We consider here 10 point defects in crystals that contain nitrogen, whose distance to the site's neighbours and change in volume per atom were computed with LDA in VASP 6.6.1 and are listed in the table that follows.

| crystal | crystal structure | defect | mean distance to neighbours (Å) | change in volume (%) |
|---|---|---|---|---|
| GaIn3N4 | Pm | 25% Si | 2.49 | 14.429 |
| ZrHf3N4 | Imm2 | 16.7% Bi | 2.43 | 5.074 |
| HfNbCN | R3m | S-doped, cell of 28 atoms | 2.43 | 3.402 |
| ScAlInN3 | P3m1 | Sn-doped, cell of 24 atoms | 2.22 | -0.094 |
| Al3Ga3P4N2 | Cm | 11.1% Cd | 2.19 | 0.711 |
| WMo3N4 | P-6m2 | C-doped, cell of 32 atoms | 2.14 | 0.217 |
| V3Bi3N8 | Pm | Sb-doped, cell of 28 atoms | 2.10 | -0.157 |
| AlBPN | P-6m2 | 25% Sn | 2.00 | -1.253 |
| Ge3N4 | Fd-3m | Al-doped, cell of 28 atoms | 1.90 | 0.317 |
| ZnSiN2 | P3m1 | Al-doped, cell of 36 atoms | 1.86 | -0.278 |

In most cases, the crystal with the larger change in volume per atom of a given pair is also the one with the larger distance to the site's neighbours. Compare Al-doped Ge3N4 with Sn-doped ScAlInN3: the change in volume per atom is larger for Al-doped Ge3N4 (0.317 %, against -0.094 %), whereas the distance to the site's neighbours is smaller (1.90 Å, against 2.22 Å). The extremes of distance to the site's neighbours are found in GaIn3N4 with 25% Si (2.49 Å) and Al-doped ZnSiN2 (1.86 Å).